### Crystals that contain copper: density and volume per atom

Below are 12 crystals that contain copper with their density and volume per atom. The values come from PBEsol calculations run in VASP 6.6.1. The mean atomic mass is not a calculated result. It follows from the chemical formula.

```
crystal      structure  density (g/cm³)  mean atomic mass (u)  volume per atom (Å³)
NiCuPt            P3m1            13.99                 105.8                  12.6
Hf2CoCu         P4/mmm            12.78                 119.9                  15.6
CuAgAuBi          P3m1            12.55                 144.3                  19.1
CuBi         rock salt            10.74                 136.3                  21.1
Cu3Ag2            R-3m             9.87                  81.3                  13.7
Zr3Cu       Cu3Au type             7.29                  84.3                  19.2
Cu7HgTe2S6        P3m1             5.87                  68.3                  19.3
AlCu         CsCl type             5.80                  45.3                  12.9
TiAlCu            P3m1             5.31                  46.1                  14.4
MnCuS2            R-3m             4.83                  45.7                  15.7
CsCuCl2           Cmcm             4.32                  66.8                  25.7
NaCuO2            C2/m             4.25                  29.6                  11.6
```

The density mostly follows the mean atomic mass. A higher mean atomic mass usually comes with a higher density. Compare CsCuCl2 with AlCu. With 66.8 u against 45.3 u, CsCuCl2 has the higher mean atomic mass. Its density, however, is lower, at 4.32 g/cm³ against 5.80 g/cm³. The volume per atom explains the difference. For CsCuCl2 it is 25.7 Å³, for AlCu it is 12.9 Å³. That is enough to make CsCuCl2 the less dense crystal, even with its heavier atoms. CuAgAuBi and NiCuPt also go against the tendency. CuAgAuBi has the higher mean atomic mass (144.3 u against 105.8 u), yet its density is lower than that of NiCuPt: 12.55 g/cm³ against 13.99 g/cm³. CuAgAuBi has the heavier atoms, yet it is the less dense of the two. The reason is that its atoms take up more room: 19.1 Å³ per atom against 12.6 Å³ for NiCuPt. The density is highest for NiCuPt, at 13.99 g/cm³, and lowest for NaCuO2, at 4.25 g/cm³.